# Density, minimum optical phonon frequency and maximum zone-centre phonon frequency without LO shift for a set of crystals of space group R3

For 10 crystals of space group R3, the density, minimum optical phonon frequency and maximum zone-centre phonon frequency without LO shift were calculated with PBE using VASP 6.6.1. The results are given below.

```
crystal,density (g/cm³),min. optical phonon at Γ (cm⁻¹),"max. phonon at Γ, no LO shift (cm⁻¹)"
Co3RhSi4,7.1,151.0,413.3
TaNbAg2O6,7.8,63.5,865.2
Mg2TiSnO6,4.6,170.4,654.1
Mg2HfGeO6,6.1,179.2,671.6
Mg2ZrGeO6,4.7,196.7,656.9
GaIn3O6,6.8,120.6,583.9
Co4Si3Ge,7.2,172.0,409.9
Si7Sn,3.3,93.5,458.8
Mg2TiGeO6,4.3,188.2,678.6
Li2MoSnO6,5.0,149.7,799.8
```

Sorting by the maximum zone-centre phonon frequency without LO shift does not bring the density into any recognizable order. Moving down the group in the series Mg2TiGeO6 678.6 cm⁻¹, Mg2ZrGeO6 656.9 cm⁻¹, Mg2HfGeO6 671.6 cm⁻¹, the maximum zone-centre phonon frequency without LO shift changes direction along the way.